## Crystals of space group P4mm: net spin moment per atom, formation energy and Fermi velocity

Each of the 9 crystals of space group P4mm in the table was calculated with PBEsol in GPAW, and the table gives the resulting net spin moment per atom, formation energy and Fermi velocity.

```
crystal   net moment per atom (μB)  formation energy (eV/atom)  mean Fermi velocity (×10⁵ m/s)
MnFe2Co                      1.950                       0.035                            2.26
CrInFeCu                     1.260                       0.391                            1.93
InFeCuMo                     0.531                       0.350                            2.94
CoNiCu2                      0.511                       0.048                            3.29
AlCoNiCu                     0.427                      −0.127                            2.44
AlCoCuRu                     0.403                      −0.064                            2.60
CoCu2Sn                      0.190                       0.130                            3.93
InCoCu2                      0.161                       0.144                            3.27
Al2CoCu                      0.154                      −0.218                            4.57
```

The largest net spin moment per atom in the table belongs to MnFe2Co (1.950 μB), the smallest to Al2CoCu (0.154 μB). There is a general tendency for a larger net spin moment per atom to go with a lower Fermi velocity.

The comparison of InFeCuMo with AlCoNiCu runs against the tendency: the net spin moment per atom of InFeCuMo is larger (0.531 μB against 0.427 μB), whereas its Fermi velocity is higher (2.94 ×10⁵ m/s against 2.44 ×10⁵ m/s). The same kind of deviation appears for CoNiCu2 and AlCoCuRu. With 0.511 μB, CoNiCu2 has the larger net spin moment per atom of the two (against 0.403 μB for AlCoCuRu), and yet its Fermi velocity of 3.29 ×10⁵ m/s is higher than the value of 2.60 ×10⁵ m/s for AlCoCuRu. It should be kept in mind that these calculations say nothing about whether each crystal can actually be made. Some of them are known only on paper.